## Point defects in crystals that contain silicon and their calculated change in volume per atom and distance to the site's neighbours

Table 1 gives calculated values of change in volume per atom and distance to the site's neighbours for 16 point defects in crystals that contain silicon. The calculations used r2SCAN and were run in the unnamed plane-wave code.

```
crystal,crystal structure,defect,change in volume (%),mean distance to neighbours (Å)
CdCuAgSiS4,I-4,"Br-doped, cell of 32 atoms",2.846,2.841
Co3IrSi4,R3,6.25% Ge,0.729,2.620
MoSi2,I4/mmm,"Mn-doped, cell of 27 atoms",-1.250,2.564
ZnCdSi2As4,I-4,"Au-doped, cell of 64 atoms",0.303,2.536
SiGe7,P3m1,"As-doped, cell of 72 atoms",0.390,2.486
NiSi,P2_13,"Al-doped, cell of 32 atoms",0.214,2.455
Ni4Si3Ge,R3,"Al-doped, cell of 32 atoms",-0.688,2.451
RuSi,CsCl type,"Mn-doped, cell of 32 atoms",-0.996,2.449
ZrNi2Si2,I4/mmm,25% Ga,2.164,2.336
Si2GeC,Pmc2_1,25% P,-1.342,2.319
Nb4SiC3,P6_3/mmc,12.5% Hf,1.270,2.239
CdSiP2,I-42d,"Ni-doped, cell of 32 atoms",-0.730,2.183
Si5PbN8,R-3m,"O-doped, cell of 28 atoms",15.284,2.179
CdSiSnO5,C2/c,"In-doped, cell of 32 atoms",3.882,2.019
Si7Ge,R3,"C-doped, cell of 32 atoms",-4.266,1.989
ZnSiO3,Imm2,8.33% N,1.063,1.809
```

Knowing the distance to the site's neighbours of a crystal in this table says little about its change in volume per atom. The distance to the site's neighbours is almost identical for In-doped CdSiSnO5 (2.019 Å) and C-doped Si7Ge (1.989 Å). The change in volume per atom, by contrast, is 3.882 % for In-doped CdSiSnO5 and -4.266 % for C-doped Si7Ge.